The data set covers 9 crystals of four elements. For each of them the effective hole mass and elastic constant C13 were calculated in SIESTA 5.4.2 with WC, and the results are listed in the table.

\begin{tabular}{lrrr}
\hline
crystal & structure & hole mass (mₑ) & C13 (GPa) \\
\hline
CsHfTlF6 & P3m1 & 2.371 & 23.91 \\
TiZn2PbO6 & R3 & 2.048 & 121.52 \\
Ba2CaB2O6 & R-3m & 1.436 & 57.75 \\
Li2HgSiSe4 & I-42m & 1.259 & 29.58 \\
Sr3ZrTi2O9 & P-3m1 & 1.155 & 111.20 \\
SnPbSeS & R3m & 0.501 & 45.71 \\
ZnPbTeSe & P3m1 & 0.451 & 30.65 \\
MgZnCd2O4 & P-4m2 & 0.323 & 109.74 \\
CsPbBr2Cl & P4/mmm & 0.151 & 7.07 \\
\hline
\end{tabular}

The elastic constant C13 ranges from 7.07 GPa for CsPbBr2Cl up to 121.52 GPa for TiZn2PbO6. The effective hole masses do not follow the elastic constants C13 in any clear way across this set. Averaged over the 4 crystals that contain oxygen, the elastic constant C13 is 100.05 GPa. For the remaining crystals the mean is 27.38 GPa.